Table of minimum direct gaps for crystals of space group P4/mmm

This table holds calculated minimum direct gaps for 17 crystals of space group P4/mmm. The calculations used MS2 and were run in GPAW 26.7.0. The crystal structures used here had been relaxed beforehand with r2SCAN. Unlike the other columns, the mean atomic mass follows from the formula alone and needs no calculation.

```
crystal	minimum direct gap (eV)	mean atomic mass (u)
ScAlN2	1.097	24.99
K2PtCl4	2.073	59.30
K2SnPbF6	2.013	51.81
K2PtF4	1.857	49.90
YScN2	0.330	40.47
Al5GaN6	3.603	24.06
ScInN2	1.025	46.95
SrHfAl2O6	2.977	41.61
BaHfAl2O6	2.712	46.58
SrHf2PbO6	3.417	74.78
Al5InN6	3.900	27.81
Ba2TiSnO6	2.470	53.72
BaZrAl2O6	2.399	37.85
K2SnPbCl6	1.315	61.68
MgHfAl2O6	3.305	35.28
CaHfAl2O6	3.109	36.85
YAl5N6	0.926	25.65
```

Knowing the minimum direct gap of a crystal in this set says little about its mean atomic mass. Along MgHfAl2O6 3.305 eV, CaHfAl2O6 3.109 eV, SrHfAl2O6 2.977 eV, BaHfAl2O6 2.712 eV, where one element moves down its group, the minimum direct gap falls step by step.